Crystals that contain cadmium and their transverse speed of sound, elastic constant C11 and bulk modulus

We calculated transverse speed of sound, elastic constant C11 and bulk modulus for 10 crystals that contain cadmium with PET-MAD-S 1.6, using UPET 0.3.1, and put the results in the table below. Just to be clear, the mean atomic mass comes from the formula, not from the calculations.

| crystal | transverse speed of sound (km/s) | C11 (GPa) | mean atomic mass (u) | bulk modulus (GPa) |
|---|---|---|---|---|
| MgCd3 (Cu3Au type) | 1.332 | 74 | 90.4 | 50.1 |
| CdAuSn2 (P-3m1) | 1.257 | 82 | 136.7 | 56.1 |
| ZnCd2N2 (I4/mmm) | 2.343 | 198 | 63.6 | 114.6 |
| Cd4PbS5 (I4/mmm) | 2.284 | 106 | 81.7 | 69.8 |
| Li2CdSiSe4 (I-4) | 1.982 | 49 | 58.8 | 35.1 |
| ZnCdHgTe3 (P3m1) | 1.596 | 65 | 126.9 | 41.0 |
| CdSe (zinc blende) | 1.662 | 60 | 95.7 | 48.0 |
| Y3CdN (Pm-3m) | 3.181 | 163 | 78.6 | 91.8 |
| Cd2PbSe2S (P-3m1) | 1.908 | 94 | 103.7 | 62.8 |
| Zn4CdSe2S3 (R3m) | 2.366 | 102 | 62.8 | 65.1 |

The range of transverse speed of sound runs from 1.257 km/s for CdAuSn2 up to 3.181 km/s for Y3CdN. Mean atomic mass and transverse speed of sound mostly pull in opposite directions in this table. One exception is Y3CdN against Li2CdSiSe4: Y3CdN has the higher mean atomic mass (78.6 u versus 58.8 u), but its transverse speed of sound is higher, 3.181 km/s versus 1.982 km/s.